### Crystals of space group C2/m: band gap and lattice parameter c

For 6 crystals of space group C2/m, the band gap and lattice parameter c were calculated with N12, using VASP 6.6.1, and are given in the following table.

\begin{tabular}{lrr}
\hline
crystal & band gap (eV) & c (Å) \\
\hline
Ca3V2O8 & 3.333 & 6.731 \\
Ca3Nb2O8 & 4.405 & 6.617 \\
KTlO & 1.214 & 6.299 \\
Zr6C5 & 0.000 & 5.703 \\
Ta6C5 & 0.000 & 5.381 \\
Ti6C5 & 0.000 & 5.235 \\
\hline
\end{tabular}

The band gap and the lattice parameter c tend to rise together across the table. The tendency does not hold for Ca3Nb2O8 and Ca3V2O8. With a band gap of 4.405 eV, Ca3Nb2O8 exceeds Ca3V2O8 (3.333 eV), but the lattice parameter c of Ca3Nb2O8, 6.617 Å, is smaller than that of Ca3V2O8, 6.731 Å. The 3 crystals that contain oxygen have a mean band gap of 2.984 eV. For the remaining crystals the mean is 0.000 eV.